## Computed band gap, electron affinity and ionisation energy in sheets that contain gallium

All band gap, electron affinity and ionisation energy values in the following table come from HSE06 calculations in VASP. The table covers 9 sheets that contain gallium. The crystal structures come from an earlier relaxation with PBE+D3(BJ).

| crystal | form | band gap (eV) | electron affinity (eV) | ionisation energy (eV) |
|---|---|---|---|---|
| GaTe | 3 layers | 1.175 | 3.82 | 5.0 |
| GaInTe2 | 2 layers | 1.442 | 3.83 | 5.3 |
| Ga5InTe6 | single layer | 2.031 | 3.32 | 5.4 |
| GaGeTe | single layer | 1.588 | 3.77 | 5.4 |
| Ga2SeS | 4 layers | 2.254 | 3.56 | 5.8 |
| GaSe | 2 layers | 2.374 | 3.55 | 5.9 |
| GaCuBr4 | 3 layers | 1.579 | 4.73 | 6.3 |
| GaS | 3 layers | 2.610 | 3.72 | 6.3 |
| GaInSeS | 2 layers | 2.043 | 4.30 | 6.3 |

Crystals with a larger band gap mostly have a higher ionisation energy as well. Not every pair fits. The ionisation energy of Ga2SeS is lower than that of GaCuBr4 (5.8 eV against 6.3 eV), although the band gap of Ga2SeS is larger (2.254 eV against 1.579 eV). A mean ionisation energy of 5.3 eV holds for the 4 crystals that contain tellurium, and one of 6.1 eV for all others.